Listed below are the change in volume per atom and distance to the site's neighbours of 14 point defects in crystals that contain sulfur. None of the values is taken from experiment: each was calculated with PBEsol, with the unnamed plane-wave code used for the runs.

```
crystal	crystal structure	defect	change in volume (%)	mean distance to neighbours (Å)
Ag2SO3	P2_1/c	Sb-doped, cell of 48 atoms	1.2	1.948
ZnS	P6_3mc	B-doped, cell of 32 atoms	-2.4	1.989
NbSnS2	P6_3/mmc	N-doped, cell of 32 atoms	-1.4	2.128
Cd3Hg2SeS4	I-4m2	Zn-doped, cell of 30 atoms	-1.6	2.344
SnS2	Fd-3m	25% Cu	-6.7	2.383
CuSbS2	Pnma	Ge-doped, cell of 32 atoms	0.3	2.509
Ag3AsS4	Pmn2_1	25% Bi	2.6	2.514
Cu2HgGeS4	Pmn2_1	Cd-doped, cell of 32 atoms	-0.1	2.528
Zn6Te3SeS2	P31m	Li-doped, cell of 36 atoms	-0.3	2.555
Ga2SeS2	I4_1md	Sn-doped, cell of 30 atoms	1.8	2.621
In2S3	R-3c	6.25% Y	0.8	2.694
HgS	zinc blende	6.25% Cl	1.8	2.859
Ge2TeS	Cm	14.3% I, −2% biaxial strain in the (100) plane	2.8	2.948
Sn3Te2S	P-3m1	I-doped, cell of 24 atoms	2.1	3.259
```

The largest distance to the site's neighbours in the table is found for I-doped Sn3Te2S, at 3.259 Å, and the smallest distance to the site's neighbours for Sb-doped Ag2SO3, at 1.948 Å. As a rule, though not without exceptions, the change in volume per atom is larger for those crystals whose distance to the site's neighbours is larger. If SnS2 with 25% Cu is compared with Sb-doped Ag2SO3, the tendency is seen to be reversed. The distance to the site's neighbours of SnS2 with 25% Cu (2.383 Å) is larger than that of Sb-doped Ag2SO3 (1.948 Å), whereas its change in volume per atom (−6.7 %) is smaller than that of Sb-doped Ag2SO3 (1.2 %). Averaged over the 3 crystals that contain tellurium, the distance to the site's neighbours comes to 2.921 Å, against 2.411 Å for the crystals that do not. The crystals Zn-doped Cd3Hg2SeS4 and SnS2 with 25% Cu have nearly the same distance to the site's neighbours (2.344 Å and 2.383 Å), yet their values of change in volume per atom differ clearly: −1.6 % against −6.7 %.